Below are mean nearest-neighbour distance and Young's modulus for 9 crystals that contain lanthanum. These are calculated values, obtained with PET-OMAD-S in UPET.

```
crystal            mean nearest-neighbour distance (Å)  Young's modulus (GPa)
LaOs2Si2 (I4/mmm)                                2.560                 193.72
LaAlGe (I4_1md)                                  2.731                 103.61
LaPb3Te4 (Pm-3m)                                 3.232                  38.77
La3TeS2 (I4/mmm)                                 2.915                  44.23
La3GeI5 (P-1)                                    3.025                  13.94
LaTaO4 (C2/c)                                    1.989                 112.45
La4SeS3 (Pm-3m)                                  2.930                  78.04
LaYS2 (P4/mmm)                                   2.822                  90.08
LaCl3 (P6_3/m)                                   2.959                  34.05
```

The mean nearest-neighbour distance and the Young's modulus tend to move in opposite directions in this table. LaOs2Si2 and LaTaO4 go against this tendency. LaOs2Si2 has the larger mean nearest-neighbour distance of the two (2.560 Å against 1.989 Å). Yet its Young's modulus is higher: 193.72 GPa against 112.45 GPa.